## Table of bulk modulus, transverse speed of sound, shear modulus and volume per atom for crystals with the antifluorite structure

Here are calculated bulk modulus, transverse speed of sound, shear modulus and volume per atom for 12 crystals with the antifluorite structure. The calculations were done with r2SCAN in VASP 6.6.1.

```
crystal  bulk modulus (GPa)  transverse speed of sound (km/s)  shear modulus (GPa)  volume per atom (Å³)
Mg2C                 100.40                              5.94                 89.6                13.229
Be2Ge                 97.03                              4.07                 64.8                12.831
Al2Cu                106.65                              3.92                 63.7                15.692
Al2Co                126.94                              3.62                 55.6                14.700
Al2Ir                153.49                              2.37                 45.7                16.690
Al2Ru                136.62                              2.93                 44.8                16.430
Cd2C                  97.27                              2.22                 38.7                16.642
In2Pd                 89.62                              1.78                 27.0                21.879
Mg2Pd                 62.18                              2.23                 20.8                20.464
Sr2Si                 30.97                              2.54                 19.7                37.023
Mg2Cu                 49.29                              2.09                 13.5                20.150
Rb2O                  28.11                              1.62                 10.6                25.733
```

Volume per atom ranges from 12.831 Å³ for Be2Ge up to 37.023 Å³ for Sr2Si. On the whole, shear modulus falls as volume per atom rises in this table, with some exceptions. One case against the trend: for In2Pd the volume per atom is 21.879 Å³ and the shear modulus is 27.0 GPa, for Mg2Cu the volume per atom is 20.150 Å³ and the shear modulus is 13.5 GPa. The larger volume per atom here comes with the higher shear modulus.